Computed data for crystals of space group R-3m: longitudinal speed of sound, band gap and mean nearest-neighbour distance

Listed below are the longitudinal speed of sound, band gap and mean nearest-neighbour distance of 13 crystals of space group R-3m. All values were calculated with PBE in GPAW 26.7.0.

```
crystal  longitudinal speed of sound (km/s)  band gap (eV)  mean nearest-neighbour distance (Å)
SiC                                   11.64           0.42                               1.7628
TiMo2B6                                9.04           0.00                               1.9496
NbMo2B6                                8.45           0.00                               1.9567
Nb2MoB6                                8.78           0.00                               1.9773
TaNb2B6                                8.16           0.00                               2.0068
Zr2TaB6                                8.35           0.00                               2.0347
Y2MgB6                                 8.72           0.00                               2.0865
NaInF4                                 4.40           3.99                               2.2029
MnS                                    5.61           0.70                               2.5656
BaPbF4                                 3.85           4.67                               2.6129
RbKH2                                  3.50           3.11                               2.9030
AgAu                                   3.24           0.00                               2.9304
MgAl                                   6.41           0.00                               2.9860
```

Where the mean nearest-neighbour distance is larger, the longitudinal speed of sound is mostly lower. MgAl runs against this tendency: its mean nearest-neighbour distance is larger than that of BaPbF4 (2.9860 Å vs. 2.6129 Å), but its longitudinal speed of sound is higher (6.41 km/s vs. 3.85 km/s). Y2MgB6 and TaNb2B6 also run counter to the trend, with mean nearest-neighbour distance values of 2.0865 Å and 2.0068 Å but longitudinal speed of sound values of 8.72 km/s and 8.16 km/s, respectively, i.e., a larger mean nearest-neighbour distance but a higher longitudinal speed of sound for Y2MgB6.

As is usual for PBE, the calculated band gaps are expected to be smaller than measured ones.